Mean nearest-neighbour distance and band gap of crystals that contain selenium

The table covers 13 crystals that contain selenium. Their mean nearest-neighbour distance and band gap were not measured but calculated, using rVV10 as implemented in the unnamed plane-wave code. The mean atomic mass in the table was not a result of the calculations but followed from the formula.

```
crystal     structure  mean atomic mass (u)  mean nearest-neighbour distance (Å)  band gap (eV)
Bi4SeS          P-3m1                   158                                 3.04            0.0
HfSe2       CdI2 type                   112                                 2.71            0.4
HfVSe4          P-3m1                    91                                 2.62            0.0
ZrSn3Se8         P2/m                    90                                 2.76            0.0
HfVSe2S2        P-3m1                    75                                 2.56            0.0
HfVSe2S2         P3m1                    75                                 2.55            0.0
Hf2Sn2SeS7       P3m1                    75                                 2.61            0.6
GaSe           P6_3mc                    74                                 2.50            0.3
Re2Mo2SeS7       P3m1                    72                                 2.44            0.0
As4SeS          P-3m1                    68                                 2.61            0.0
Ga8Se5S3         P3m1                    66                                 2.46            0.5
Zr2Sn2SeS7       P3m1                    60                                 2.62            0.6
AlSe           P6_3mc                    53                                 2.49            1.1
```

A larger mean nearest-neighbour distance tended to go with a higher mean atomic mass in this table. Zr2Sn2SeS7 and HfVSe2S2 (P3m1) did not fit this. The mean nearest-neighbour distance of Zr2Sn2SeS7 was larger (2.62 Å against 2.55 Å), but its mean atomic mass, 60 u, was lower than the 75 u of HfVSe2S2 (P3m1). The mean nearest-neighbour distance was largest for Bi4SeS and smallest for Re2Mo2SeS7, with values of 3.04 Å and 2.44 Å.

Whether every crystal in this data set can be made was not shown by these calculations. Some are known only on paper.